# A computational survey of formation energy and volume per atom in crystals that contain germanium

The formation energy and volume per atom of 11 crystals that contain germanium were determined by PBEsol calculations in VASP and are presented below.

```
crystal                    formation energy (eV/atom)  volume per atom (Å³)
GeSnTe2 (C2)                                    −0.18                 28.62
GeSnSe4 (P2_1/c)                                −0.15                 25.83
GeSn3 (C2/c)                                     0.05                 24.78
Si2Ge3Sn (Cc)                                    0.04                 23.58
Si14GePb (P-42m)                                 0.09                 21.12
Ge2SeS3 (R-3m)                                  −0.22                 20.04
Cu2HgGeS4 (Ama2)                                −0.25                 19.84
TiPd3Si3Ge (Pm)                                 −0.53                 14.86
Ta6AlGeC4 (P-6m2)                               −0.60                 13.00
Hf2Co4SiGe (P4/mmm)                             −0.41                 12.83
PbGeO3 (cubic perovskite)                       −1.45                 11.34
```

- The highest formation energy in the table, 0.09 eV/atom, belongs to Si14GePb, and the lowest, −1.45 eV/atom, to PbGeO3.
- Crystals with a higher formation energy tend to have a larger volume per atom.
- One departure from the trend concerns Si14GePb and GeSnTe2: the formation energy of Si14GePb is higher (0.09 eV/atom versus −0.18 eV/atom), yet its volume per atom (21.12 Å³) is smaller than that of GeSnTe2 (28.62 Å³).